The table lists the Drude plasma energy, formation energy, Poisson's ratio and Debye temperature of 10 crystals of space group Pmm2. All values were calculated with PBEsol in VASP 6.6.1.

| crystal | Drude plasma energy (eV) | formation energy (eV/atom) | Poisson's ratio | elastic Debye temperature (K) |
|---|---|---|---|---|
| AgPtW2 | 4.498 | 0.206 | 0.335 | 317 |
| CoCu3 | 5.978 | 0.137 | 0.336 | 398 |
| AgPtMo2 | 4.473 | 0.082 | 0.324 | 366 |
| AlCuRu2 | 4.903 | −0.052 | 0.344 | 416 |
| TiWC2 | 4.447 | −0.145 | 0.297 | 559 |
| VWC2 | 4.971 | −0.165 | 0.255 | 663 |
| NiPtMo2 | 4.995 | −0.186 | 0.307 | 425 |
| PtIrW2 | 5.382 | −0.308 | 0.263 | 411 |
| PtRhMo2 | 5.903 | −0.310 | 0.266 | 470 |
| NbMoN2 | 4.989 | −0.973 | 0.257 | 742 |

The Debye temperature mostly goes down as the formation energy goes up. Compare TiWC2 and PtIrW2. The formation energy is −0.145 eV/atom for TiWC2 and −0.308 eV/atom for PtIrW2, so TiWC2 has the higher formation energy. Still, its Debye temperature of 559 K is higher than the 411 K of PtIrW2. The range of Debye temperature runs from 317 K for AgPtW2 up to 742 K for NbMoN2. The 5 crystals that contain platinum have a mean Debye temperature of 398 K, the rest one of 556 K.